For 6 films with (100) faces, the work function and maximum atomic spin moment were calculated with r2SCAN using VASP 6.6.1, and the results are collected in the table below. The geometries come from an earlier relaxation with PBEsol.

\begin{tabular}{lrrrr}
\hline
crystal & crystal structure & film & work function (eV) & max. spin moment of an atom (μB) \\
\hline
Sc2InFeNi(100) & – & 7 Å, Fe at the surface & 3.4 & 2.70 \\
MnFeCo(100) & I4mm & 7.0 Å & 3.8 & 3.91 \\
FeNi(100) & Pmmn & 7.5 Å & 4.1 & 3.15 \\
MnGaNi2(100) & I4/mmm & 7.5 Å & 4.4 & 4.11 \\
MnCrAl2Ge2(100) & – & 8 Å, Cr at the surface & 4.6 & 3.15 \\
CoCu(100) & C2/m & 8.1 Å & 4.8 & 1.88 \\
\hline
\end{tabular}

At the top of the range for work function is CoCu(100), with 4.8 eV. At the bottom is Sc2InFeNi(100), with 3.4 eV. The work function and the maximum atomic spin moment do not appear to be related in any clear way for these crystals. Of the crystals in the table, 3 contain iron. Their mean work function is 3.8 eV, whereas that of the rest is 4.6 eV.